Change in volume per atom, distance to the site's neighbours and maximum gap near the Fermi level computed for point defects in crystals that contain zinc

Values of change in volume per atom, distance to the site's neighbours and maximum gap near the Fermi level for 20 point defects in crystals that contain zinc follow. They were calculated with r2SCAN in VASP 6.6.1.

```
crystal       crystal structure                      defect  change in volume (%)  mean distance to neighbours (Å)  max. gap near the Fermi level (eV)
MgZn2O3                      R3                    16.7% Cl                 13.31                             2.46                               2.033
Mg7ZnO8                    Cmmm                    14.3% Au                  6.69                             2.27                               0.580
Mg2Zn2CdO5                   Cm                       25% Y                  5.54                             2.15                               1.563
Zn2SeS                    P-4m2   I-doped, cell of 32 atoms                  4.60                             2.81                               2.077
ZnN2O6                     Pa-3  Si-doped, cell of 36 atoms                  4.10                             1.56                               3.391
ZnCu2GeSe2S2             Pmn2_1                     12.5% I                  3.85                             2.70                               0.316
ZnHgS2                       Cm  Br-doped, cell of 36 atoms                  3.18                             2.88                               0.765
Zn2GeSnO6                    R3  In-doped, cell of 40 atoms                  2.93                             2.08                               1.820
Mg3ZnSi4N8                   P1                     12.5% O                  2.69                             1.72                               2.817
HfZn2SnO6                    R3  In-doped, cell of 40 atoms                  2.37                             2.11                               3.032
ZnSe                   wurtzite  Cl-doped, cell of 36 atoms                  1.38                             2.59                               1.819
ZnSiAs2                   I-42d                      25% Ga                  1.08                             2.43                               1.351
Zn2TeSe                    P3m1                    5.56% Al                  1.05                             2.56                               1.097
MgZn2CdS4                  P3m1  In-doped, cell of 32 atoms                  1.03                             2.58                               1.993
Na2Zn2O3               P4_32_12   N-doped, cell of 28 atoms                  0.57                             1.91                               1.195
ZnO                    wurtzite                    5.56% Al                 −0.05                             1.79                               1.272
Zn4Se3S                      Cm                    16.7% As                 −0.31                             2.41                               1.629
ZnCd2HgTe4                 P3m1  Sb-doped, cell of 32 atoms                 −0.41                             2.70                               0.496
MgZnSiO4                     Cm   B-doped, cell of 28 atoms                 −1.30                             1.64                               3.089
ZnCdTe2                    P3m1   P-doped, cell of 36 atoms                 −2.13                             2.49                               1.219
```

These entries show no clear dependence of the maximum gap near the Fermi level on the change in volume per atom.